**Results for ionisation energy, surface energy and band gap of films that contain gallium**

The table below lists the ionisation energy, surface energy and band gap of 14 films that contain gallium. All values were calculated with PBE using Quantum ESPRESSO 7.5.

```
crystal,crystal structure,film,ionisation energy (eV),surface energy (J/m²),band gap (eV)
GaInSb2(11-20),P3m1,9.1 Å,4.8,0.3,0.94
GaInS3(010),Cm,5.8 Å,6.2,0.4,1.91
AlGa3Sb2As2(11-20),P3m1,10.5 Å,4.8,0.4,0.88
Ga5Sb2As2P(100),Imm2,4.2 Å,5.1,0.4,1.30
AlGa4SbAs4(100),Imm2,4.1 Å,4.9,0.4,0.99
GaAlSb2(11-20),R3m,8.8 Å,4.7,0.5,0.74
Al4GaSb2As3(11-20),R3m,6.3 Å,5.1,0.6,0.22
Ga3In2P5(100),Imm2,8.0 Å,5.3,0.6,1.43
AlGa2P3(100),Cmc2_1,11.6 Å,5.5,0.6,1.70
AlGa2As3(11-20),P3m1,6.1 Å,5.1,0.6,0.35
AlGaWO6(100),P-42_1m,4.6 Å,7.7,0.9,2.50
Sc2GaN3(010),Immm,6.8 Å,4.1,1.0,1.03
Ga3AlN4(11-20),P3m1,8.0 Å,5.7,1.8,1.79
ScAl2Ga3N6(10-10),P31m,9.8 Å,5.9,1.9,2.20
```

- Crystals with a larger band gap tend to have a higher ionisation energy as well.
- An exception is provided by Sc2GaN3(010) and Al4GaSb2As3(11-20). The band gap is larger for Sc2GaN3(010), at 1.03 eV compared with 0.22 eV, yet the ionisation energy of Sc2GaN3(010) is lower, at 4.1 eV compared with 5.1 eV.
- The largest band gap in the table is found for AlGaWO6(100) (2.50 eV), and the smallest band gap for Al4GaSb2As3(11-20) (0.22 eV).
- The 5 crystals that contain arsenic have a mean band gap of 0.75 eV, while the mean for the remaining crystals is 1.58 eV.